The following table gives calculated values for 15 films that contain copper. The density of states near the Fermi level and surface energy were computed with PBE, and all runs were performed with GPAW.

| crystal | crystal structure | film | DOS within 0.2 eV of the Fermi level (states/eV per atom) | surface energy (J/m²) |
|---|---|---|---|---|
| CuPt(11-20) | WC type | 4.1 Å | 1.261 | 1.822 |
| Ti2AlCu(110) | Pmmm | 9.3 Å | 1.175 | 1.711 |
| TiCu(001) | P4/nmm | 11.9 Å | 1.161 | 2.519 |
| Co2Cu(001) | P2/m | 18.5 Å | 1.067 | 1.601 |
| Co2Cu4Ag(100) | C2/m | 5.3 Å | 0.735 | 1.706 |
| AlCu2Mo(110) | P4/mmm | 5.9 Å | 0.694 | 1.782 |
| CoCu2Ag(110) | P4/mmm | 3.8 Å | 0.616 | 1.289 |
| BaCuRuAs2(100) | I-4m2 | 8.3 Å | 0.607 | 0.626 |
| ZnCuS2(11-20) | P3m1 | 9.4 Å | 0.552 | 0.405 |
| ZrInCuBi(100) | P4/nmm | 4.2 Å | 0.536 | 0.555 |
| LaCu2Ge2(100) | I4/mmm | 8.5 Å | 0.523 | 1.274 |
| CuS2(001) | Pa-3 | 11.6 Å | 0.486 | 0.317 |
| Cu3AuSn4(10-10) | P-3m1 | 11.0 Å | 0.470 | 0.682 |
| CuAu3Sn4(100) | C2/m | 16.5 Å | 0.464 | 0.772 |
| CuAgSn(001) | I4/mmm | 19.2 Å | 0.327 | 0.439 |

The table shows a tendency for surface energy and density of states near the Fermi level to increase together, though not without exceptions. CuAu3Sn4(100) and ZnCuS2(11-20) form an exception: the higher surface energy belongs to CuAu3Sn4(100) (0.772 J/m², compared with 0.405 J/m²), whereas its density of states near the Fermi level (0.464 states/eV per atom) is lower than that of ZnCuS2(11-20) (0.552 states/eV per atom). The density of states near the Fermi level ranges from 0.327 states/eV per atom for CuAgSn(001) to 1.261 states/eV per atom for CuPt(11-20). For the 3 entries that contain tin, the mean density of states near the Fermi level amounts to 0.420 states/eV per atom, as against 0.784 states/eV per atom for the remainder. An almost identical surface energy, 1.711 J/m² for Ti2AlCu(110) and 1.706 J/m² for Co2Cu4Ag(100), does not lead to a similar density of states near the Fermi level. The values are 1.175 states/eV per atom and 0.735 states/eV per atom.